## Calculated density of states near the Fermi level and net spin moment per atom of crystals of space group Imm2

This table collects calculated density of states near the Fermi level and net spin moment per atom for 13 crystals of space group Imm2, obtained with PBE in SIESTA. Structure relaxation had been done separately with PBEsol.

| crystal | DOS within 0.2 eV of the Fermi level (states/eV per atom) | net moment per atom (μB) |
|---|---|---|
| Ni3Pt | 1.8 | 0.6 |
| CoNi2Pt2 | 1.2 | 0.8 |
| CoNiCu | 1.1 | 0.8 |
| CoCu3Pt3 | 1.1 | 0.3 |
| FeCoNi | 1.1 | 1.6 |
| FeCoPt | 1.1 | 1.6 |
| FeCoPd | 1.1 | 1.6 |
| CoRu3 | 1.0 | 0.2 |
| Co3Pd | 0.9 | 1.4 |
| CoAgIr | 0.9 | 0.7 |
| MnFeCo2 | 0.8 | 2.2 |
| ZrHfVN3 | 0.4 | 0.2 |
| HfTaCrN3 | 0.4 | 0.3 |

The 4 crystals that contain iron have a mean net spin moment per atom of 1.8 μB. The others have a mean net spin moment per atom of 0.6 μB. No clear trend links the density of states near the Fermi level to the net spin moment per atom here.